I ran PBEsol+SOC calculations in Elk 10.4.9 for 11 crystals of two elements, and the table collects their minimum direct gaps. All structures come from an earlier relaxation with r2SCAN. The mean atomic mass is not a calculated result. It follows from the formula.

```
crystal     structure  minimum direct gap (eV)  mean atomic mass (u)
RbI         rock salt                      3.4                106.18
GaN         rock salt                      2.8                 41.87
SrSe        rock salt                      2.6                 83.30
K2O      antifluorite                      2.3                 31.40
Rb2O     antifluorite                      2.1                 62.31
Mg2C     antifluorite                      1.5                 20.21
PbTe        rock salt                      0.2                167.40
SnSe        rock salt                      0.2                 98.84
Ca2C     antifluorite                      0.2                 30.72
SnTe        rock salt                      0.2                123.16
SnS         rock salt                      0.2                 75.38
```

Knowing the mean atomic mass of a crystal here tells you little about its minimum direct gap. The 3 crystals that contain tin have a mean minimum direct gap of 0.2 eV. The others average 1.9 eV.